## Table of band gap and effective electron mass for crystals that contain oxygen

Calculations with PBE, performed in CP2K, provide the band gap and effective electron mass of 14 crystals that contain oxygen, which are shown in the table.

```
crystal,structure,band gap (eV),electron mass (mₑ)
ZrHfSn2O8,P-1,2.159,0.390
YInSiGeO7,P1,3.058,0.402
LaLu2YO6,P-3m1,3.192,0.424
Hf3SnO8,C2/m,2.511,0.483
BaSi2O5,C2/m,3.327,0.493
TaNbTl6O8,Amm2,1.108,0.565
Ga2MoO6,P4_2/mnm,0.472,0.596
Sr3Ti2O7,I4/mmm,1.840,0.612
Sr4ZrHf2TiO12,P4/m,2.612,0.762
La2YGaO6,R-3,4.482,0.933
ZrTiO4,Pmn2_1,3.214,0.970
TiGe2SnO6,R3m,1.459,1.327
AlCuW2O8,C2/c,0.922,1.644
Y2TaNbO8,C2,3.615,3.090
```

Among the crystals in the table, Y2TaNbO8 has the largest effective electron mass, at 3.090 mₑ, and ZrHfSn2O8 the smallest, at 0.390 mₑ. For the crystals listed, the effective electron mass and the band gap appear to vary independently of each other.